## The formation energy, minimum optical phonon frequency and volume per atom of crystals of space group Cmmm

This table gives calculated values of the formation energy, minimum optical phonon frequency and volume per atom for 10 crystals of space group Cmmm. The calculations were carried out with MACE-MPA-0 in MACE.

```
crystal     formation energy (eV/atom)  min. optical phonon at Γ (cm⁻¹)  volume per atom (Å³)
LuSc2Al3O9                       -3.11                             -272                 9.784
K3TaNb2O9                        -2.67                             -192                13.262
NbBiO4                           -2.12                             -175                14.704
MgNb2O6                          -2.75                             -123                12.032
TiNbGe2                          -0.35                              -50                16.559
TiTaSi2                          -0.38                               52                15.144
NbW5                             -0.04                               59                16.354
Mn3Zn2Au                          0.01                               88                14.719
HfMo                              0.06                              114                18.360
Mg3ZnO4                          -2.49                              143                 9.759
```

Among the crystals in the table, Mg3ZnO4 has the highest minimum optical phonon frequency, at 143 cm⁻¹, and LuSc2Al3O9 the lowest, at -272 cm⁻¹. As a rule, though not without exceptions, the crystals whose minimum optical phonon frequency is higher are also those whose formation energy is higher. A case that does not fit is that of Mg3ZnO4 and TiNbGe2. The minimum optical phonon frequency is 143 cm⁻¹ for Mg3ZnO4 and -50 cm⁻¹ for TiNbGe2, and the formation energy is -2.49 eV/atom and -0.35 eV/atom, so the crystal with the higher minimum optical phonon frequency here has the lower formation energy. If the table is divided into the 5 crystals that contain oxygen and the others, the mean minimum optical phonon frequency of the two groups is -124 cm⁻¹ and 53 cm⁻¹ respectively. By convention, the table gives imaginary phonon frequencies as negative values. When a structure has an imaginary frequency, it is not stable in that form.